# Fermi velocity, density of states near the Fermi level, volume per atom and density of crystals that contain phosphorus, a worked exercise

For this exercise we take 7 crystals that contain phosphorus and tabulate their Fermi velocity, density of states near the Fermi level, volume per atom and density. Every value was calculated with WC, using SIESTA.

```json
[
  {"crystal": "MoP (rock salt)", "mean Fermi velocity (×10⁵ m/s)": 3.8, "DOS within 0.2 eV of the Fermi level (states/eV per atom)": 1.219, "volume per atom (Å³)": 14.948, "density (g/cm³)": 7.05},
  {"crystal": "ZrP2 (P6/mmm)", "mean Fermi velocity (×10⁵ m/s)": 7.0, "DOS within 0.2 eV of the Fermi level (states/eV per atom)": 0.613, "volume per atom (Å³)": 16.229, "density (g/cm³)": 5.22},
  {"crystal": "GaP (rock salt)", "mean Fermi velocity (×10⁵ m/s)": 8.4, "DOS within 0.2 eV of the Fermi level (states/eV per atom)": 0.534, "volume per atom (Å³)": 16.787, "density (g/cm³)": 4.98},
  {"crystal": "BSbAsP (R3m)", "mean Fermi velocity (×10⁵ m/s)": 12.9, "DOS within 0.2 eV of the Fermi level (states/eV per atom)": 0.230, "volume per atom (Å³)": 18.631, "density (g/cm³)": 5.31},
  {"crystal": "Al2SbP (P4/mmm)", "mean Fermi velocity (×10⁵ m/s)": 6.0, "DOS within 0.2 eV of the Fermi level (states/eV per atom)": 0.512, "volume per atom (Å³)": 20.163, "density (g/cm³)": 4.26},
  {"crystal": "TiP (rock salt)", "mean Fermi velocity (×10⁵ m/s)": 5.3, "DOS within 0.2 eV of the Fermi level (states/eV per atom)": 0.635, "volume per atom (Å³)": 15.083, "density (g/cm³)": 4.34},
  {"crystal": "MoP (NiAs type)", "mean Fermi velocity (×10⁵ m/s)": 5.9, "DOS within 0.2 eV of the Fermi level (states/eV per atom)": 0.433, "volume per atom (Å³)": 14.325, "density (g/cm³)": 7.36}
]
```

Crystals with a larger volume per atom tend, on the whole, to have a lower density. Compare BSbAsP with TiP. The volume per atom of BSbAsP is larger (18.631 Å³ against 15.083 Å³), while its density is higher (5.31 g/cm³ against 4.34 g/cm³). Although BSbAsP has the larger volume per atom, it is the denser of the two because its atoms are heavier on average: 59.62 u against 39.42 u for TiP. Since density is the mean atomic mass divided by the volume per atom, this accounts for the difference entirely. Looking down the volume per atom column, the values run from 14.325 Å³ for MoP (NiAs type) up to 20.163 Å³ for Al2SbP.